### Films with (10-10) faces, calculated ionisation energy and minimum direct gap

The table lists the ionisation energy and minimum direct gap of 17 films with (10-10) faces, calculated with HSE06@PBE in GPAW 26.7.0. Relaxation of the structures was done first, with r2SCAN.

\begin{tabular}{lrrrr}
\hline
crystal & crystal structure & film & ionisation energy (eV) & minimum direct gap (eV) \\
\hline
SiGe(10-10) & P6\_3mc & 13.6 Å, H-capped & 4.661 & 1.26 \\
Ga6SbAs5(10-10) & P31m & 18.2 Å & 5.073 & 1.32 \\
Ga2InP3(10-10) & P6\_3mc & 10.2 Å & 5.459 & 1.83 \\
AlGaInAs3(10-10) & P6\_3mc & 3.5 Å & 5.551 & 2.30 \\
SiC(10-10) & wurtzite & 8.0 Å, H-capped & 5.576 & 4.25 \\
ZnTe(10-10) & P6\_3mc & 11.1 Å & 5.619 & 2.12 \\
CdPbSeS(10-10) & P6\_3mc & 7.1 Å & 5.790 & 2.32 \\
AlAs(10-10) & wurtzite & 7.0 Å & 5.816 & 2.52 \\
YAuO2(10-10) & P6\_3/mmc & 9.2 Å & 5.833 & 3.49 \\
HgSe(10-10) & P3\_121 & 6.2 Å & 6.010 & 1.71 \\
AlP(10-10) & wurtzite & 10.0 Å & 6.149 & 2.77 \\
KAgBr2(10-10) & P-3m1 & 11.0 Å & 6.410 & 3.51 \\
AlN(10-10) & wurtzite & 16.3 Å & 6.547 & 4.15 \\
AlGa5N6(10-10) & P31m & 14.3 Å & 6.752 & 3.35 \\
ZnS(10-10) & wurtzite & 9.8 Å & 6.795 & 3.46 \\
MgZn2Cd3O6(10-10) & P31m & 5.1 Å & 7.109 & 2.79 \\
HfSiO4(10-10) & P6\_3mc & 5.1 Å & 8.886 & 6.34 \\
\hline
\end{tabular}

- As a rule, a higher ionisation energy goes with a larger minimum direct gap, though not in every case.
- An exception: AlP(10-10), with ionisation energy 6.149 eV, has a minimum direct gap of 2.77 eV, while SiC(10-10), with ionisation energy 5.576 eV, has 4.25 eV. So AlP(10-10) has the higher ionisation energy, but its minimum direct gap is smaller.
- SiC(10-10) (ionisation energy 5.576 eV) and ZnTe(10-10) (ionisation energy 5.619 eV) are close in ionisation energy but differ clearly in minimum direct gap, 4.25 eV against 2.12 eV.